I calculated the formation energy, density and mean nearest-neighbour distance of 14 crystals that contain silver with PET-OMat-S, using UPET, and put the results in the table below. The mean atomic mass in the table is taken from the formula and is not a calculation result.

```
crystal,structure,formation energy (eV/atom),density (g/cm³),mean atomic mass (u),mean nearest-neighbour distance (Å)
Zn5AlAgSn,R3m,0.08,6.61,72.6,2.6649
GaAgSi,half-Heusler,0.18,5.99,68.6,2.6463
NiAg2Sn,P4/nmm,-0.03,9.55,98.3,2.7341
Ag2As2Te2SeS3,Cm,0.02,4.68,79.6,2.4635
CoAg,P4/mmm,0.46,9.56,83.4,2.6904
CuAgHgGeS4,Ama2,-0.17,5.30,71.6,2.3405
Ta4AlCo8Ag3,I4/mmm,-0.02,11.84,96.6,2.5341
Al2CuAg,P-6m2,-0.08,6.14,56.3,2.6399
NiAg5Sn2,Pmm2,0.02,9.47,104.4,2.8260
Ti6AgAu,Fm-3m,-0.09,7.24,74.0,2.8843
Al2NiAg,R3m,-0.08,6.10,55.1,2.5953
AgAu2Bi,P-6m2,0.05,12.43,177.7,2.8090
Na2Cu3AgCl6,P31m,-0.96,3.26,46.4,2.4112
Ca2GaAgSe4,I-42m,-1.08,3.88,71.7,2.5888
```

The mean nearest-neighbour distance ranges from 2.3405 Å for CuAgHgGeS4 up to 2.8843 Å for Ti6AgAu. As a rough trend, the entries with a higher density also have a larger mean nearest-neighbour distance. One case that doesn't fit is Ta4AlCo8Ag3 compared with Zn5AlAgSn. The density of Ta4AlCo8Ag3 is 11.84 g/cm³ and that of Zn5AlAgSn is 6.61 g/cm³, but the mean nearest-neighbour distance of Ta4AlCo8Ag3 (2.5341 Å) is smaller than the 2.6649 Å of Zn5AlAgSn.